Here we give the mean nearest-neighbour distance, surface energy and electron affinity for 10 films that contain lead. These are calculated values, obtained with PBEsol in VASP.

```
crystal,crystal structure,film,mean nearest-neighbour distance (Å),surface energy (J/m²),electron affinity (eV)
Pb3Te2Se(001),Immm,20.1 Å,3.073,0.4,4.47
Sn4PbSe5(110),I4/mmm,9.0 Å,2.909,0.2,3.90
SnPbTeSe(11-20),R3m,8.7 Å,2.843,0.3,3.90
PbTe(001),rock salt,9.6 Å,3.134,0.3,3.77
Cd2Pb3Se5(010),C2/m,9.0 Å,2.813,0.3,3.77
SnPb4Se5(110),I4/mmm,6.1 Å,2.797,0.2,3.30
Cd2Pb3Te2S3(11-20),R3m,4.2 Å,2.659,0.2,3.25
Pb4Se3S(110),P4/mmm,6.0 Å,2.748,0.2,3.15
RbPbI3(010),Pnma,4.7 Å,3.106,0.1,2.93
PbS(001),rock salt,5.9 Å,2.661,0.2,2.89
```

Of all the crystals in the table, Pb3Te2Se(001) has the largest electron affinity (4.47 eV) and PbS(001) has the smallest electron affinity (2.89 eV). There is a general trend for the electron affinity and the surface energy to rise together, although it does not hold for every crystal. The rule does not hold for every pair. Although Sn4PbSe5(110) has the larger electron affinity (3.90 eV, compared with 3.77 eV for PbTe(001)), its surface energy of 0.2 J/m² is lower than the 0.3 J/m² of PbTe(001). For the other crystals the mean electron affinity is 3.72 eV, whereas the 3 crystals that contain sulfur average 3.10 eV.